Mean nearest-neighbour distance, Young's modulus and bulk modulus of crystals of four elements

Calculated mean nearest-neighbour distance, Young's modulus and bulk modulus are given for 18 crystals of four elements. The calculations were done with SevenNet-0 in SevenNet 0.13.0. The mean atomic mass is fixed by the formula. It is not obtained from the calculations.

```
crystal,mean atomic mass (u),mean nearest-neighbour distance (Å),Young's modulus (GPa),bulk modulus (GPa)
RbTlSnF6 (P3m1),58.06,2.23,21,22.22
RbNaBeF4 (P6_3),27.64,1.85,26,23.29
Li2CuHgSb2 (P3m1),86.92,2.74,28,51.92
MgZnHgTe3 (Cm),112.18,2.76,32,36.53
Cs4SnPb3F12 (Im-3m),75.00,2.63,42,40.02
Al2In3As4P (Imm2),72.91,2.52,61,53.62
Ti2CdSnO6 (R3),42.28,1.98,68,90.95
AlCuSnO4 (Imma),39.03,1.98,80,126.60
PdRuSiGe (Pmn2_1),77.05,2.44,105,150.34
ScAlGa6O12 (P1),34.11,1.88,135,148.98
CaZnFe4O8 (R3m),32.63,2.01,139,134.43
Ti2GaCuO6 (R3),32.50,1.92,140,163.29
ScInSi2O7 (C2),29.81,1.73,161,150.18
Sr2TiPbO6 (Fm-3m),52.63,2.17,163,127.00
BaSrTa2O6 (Fm-3m),68.28,2.22,197,170.53
Fe2CoNiB4 (Pm),34.07,1.94,208,256.65
K2TaSbO6 (Fm-3m),47.69,2.17,258,151.34
Ti2SiGeO8 (C2/m),27.04,1.86,303,210.66
```

The Young's modulus ranges from 21 GPa for RbTlSnF6 to 303 GPa for Ti2SiGeO8. When the crystals are compared, a higher bulk modulus is usually matched by a higher Young's modulus. One exception is PdRuSiGe compared with Sr2TiPbO6: PdRuSiGe has the higher bulk modulus of the two (150.34 GPa against 127.00 GPa), yet its Young's modulus is lower (105 GPa against 163 GPa). A close pair in bulk modulus is formed by PdRuSiGe and K2TaSbO6, with 150.34 GPa and 151.34 GPa. In Young's modulus they are clearly apart: 105 GPa and 258 GPa.